Unnamed-code calculations with r2SCAN+D3(BJ) gave the density, volume per atom and effective electron mass of the 12 crystals that contain sulfur set out in the table. The mean atomic mass is not a calculated result. It follows directly from the formula.

| crystal | structure | density (g/cm³) | volume per atom (Å³) | mean atomic mass (u) | electron mass (mₑ) |
|---|---|---|---|---|---|
| PH2C8SF3 | P-1 | 1.966 | 12.29 | 15 | 3.22 |
| WS2 | P6_3/mmc | 7.638 | 17.97 | 83 | 0.53 |
| Si2SeS3 | P-3m1 | 3.369 | 19.00 | 39 | 0.39 |
| ZnGa2CdCu2S6 | P1 | 4.524 | 19.47 | 53 | 0.17 |
| AlInCu2S4 | P-3m1 | 4.076 | 20.22 | 50 | 0.34 |
| Zn2SeS | P-4m2 | 4.832 | 20.77 | 60 | 0.17 |
| PtSnS4 | P2/m | 5.877 | 20.82 | 74 | 0.51 |
| WMoTe2S2 | Cm | 7.488 | 22.14 | 100 | 0.54 |
| HfS2 | CdI2 type | 6.008 | 22.35 | 81 | 0.61 |
| HfSn3Se2S6 | C2/m | 5.142 | 23.81 | 74 | 0.52 |
| ScPSe2S2 | C2 | 3.396 | 24.28 | 50 | 0.97 |
| GaIn3S4 | Pm | 4.489 | 25.08 | 68 | 0.20 |

Density runs from 1.966 g/cm³ for PH2C8SF3 up to 7.638 g/cm³ for WS2. There is a general tendency in the table for a higher density to go with a higher mean atomic mass, although it does not hold for every pair. Compare WS2 and WMoTe2S2. Although WS2 has the higher density (7.638 g/cm³, with 7.488 g/cm³ for WMoTe2S2), its mean atomic mass is lower, at 83 u against 100 u.